Results for crystals that contain nickel: longitudinal speed of sound, Poisson's ratio, mean nearest-neighbour distance and Debye temperature

For 6 crystals that contain nickel, the longitudinal speed of sound, Poisson's ratio, mean nearest-neighbour distance and Debye temperature come from calculations with MACE-MPA-0 in MACE 0.3.16. The table collects them.

```
crystal          structure  longitudinal speed of sound (km/s)  Poisson's ratio  mean nearest-neighbour distance (Å)  elastic Debye temperature (K)
CoNi2AgGe4              Pm                                 4.4             0.33                               2.3914                          300.7
Ni4Pt4Si5Ge3            Pm                                 4.9             0.32                               2.3673                          344.0
NiCu                P4/mmm                                 5.2             0.32                               2.5158                          396.3
ZrHfNi8As4            Cmmm                                 5.2             0.34                               2.4274                          359.8
HfNiSi        half-Heusler                                 5.4             0.30                               2.4970                          380.4
MnFeNi2               C2/m                                 5.6             0.25                               2.5124                          469.1
```

The mean nearest-neighbour distance is largest for NiCu (2.5158 Å) and smallest for Ni4Pt4Si5Ge3 (2.3673 Å). Crystals with a higher Debye temperature mostly have a larger mean nearest-neighbour distance as well. Ni4Pt4Si5Ge3 and CoNi2AgGe4 go against this. Ni4Pt4Si5Ge3 has a higher Debye temperature (344.0 K against 300.7 K), yet its mean nearest-neighbour distance is smaller (2.3673 Å against 2.3914 Å).